### Calculated maximum shift of a host atom, outward shift of the neighbours and defect formation energy across point defects in crystals that contain selenium

UPET was used to compute the maximum shift of a host atom, outward shift of the neighbours and defect formation energy of 16 point defects in crystals that contain selenium with PET-OMat-S. The table collects the results.

| crystal | crystal structure | defect | max. shift of a host atom (Å) | mean outward shift of neighbours (Å) | defect formation energy (eV) |
|---|---|---|---|---|---|
| Zn2TeSe | P-4m2 | Te vacancy, cell of 31 atoms | 0.855 | -0.118 | 2.691 |
| AlGaAg2Se4 | I-4 | Se vacancy, cell of 39 atoms | 0.838 | 0.046 | 2.617 |
| TeSe5 | P1 | Te vacancy, cell of 29 atoms | 0.777 | -0.373 | 1.123 |
| ZrSnSe2S2 | – | Se vacancy, sheet, cell of 35 atoms | 0.433 | 0.354 | 0.802 |
| ZrHf2Se3S3 | – | Se vacancy (next to 1 Hf and 2 Zr), sheet, cell of 26 atoms | 0.340 | 0.332 | 2.688 |
| ZnCdSeS | Pmc2_1 | Zn vacancy, cell of 31 atoms | 0.284 | -0.077 | 3.420 |
| Hf3Se2S4 | – | Se vacancy, sheet, cell of 26 atoms | 0.258 | 0.253 | 2.957 |
| BiSbTe2Se | – | Te vacancy (next to 3 Sb), sheet, cell of 34 atoms | 0.204 | 0.136 | 1.492 |
| Li4PbSe2I2 | P4/mmm | Pb-on-I antisite (4-fold site), cell of 36 atoms | 0.182 | -0.117 | 2.483 |
| Ge4Te2SeS | Pm | Te-on-Se antisite, −1.5% biaxial strain in the (010) plane, cell of 32 atoms | 0.143 | 0.077 | 0.380 |
| Pb4TeSe3 | R-3m | Se-on-Te antisite, cell of 32 atoms | 0.085 | -0.084 | -0.272 |
| Hf3TiSe8 | – | Ti-on-Hf antisite, sheet, cell of 36 atoms | 0.084 | -0.081 | 0.776 |
| Sc2Se3 | R-3 | Sc vacancy (site 2 of 3), cell of 39 atoms | 0.065 | 0.049 | 6.761 |
| ZnAl2Se4 | I-4 | Zn-on-Al antisite (site 2 of 2), cell of 35 atoms | 0.063 | 0.054 | 1.258 |
| Pb4SeS3 | R-3m | Se-on-S antisite (site 1 of 2), cell of 32 atoms | 0.059 | 0.051 | 0.014 |
| WMo2Se6 | – | Mo vacancy (site 1 of 2), sheet, cell of 26 atoms | 0.043 | -0.021 | 4.704 |

Knowing the defect formation energy of a crystal in this table tells you little about its maximum shift of a host atom. Compare the Te vacancy in Zn2TeSe and the Se vacancy in ZrHf2Se3S3. Their defect formation energy barely differs: 2.691 eV against 2.688 eV. Their maximum shift of a host atom does: 0.855 Å against 0.340 Å.

Each defect is neutral. Its energy is given for atoms exchanged with the pure elements.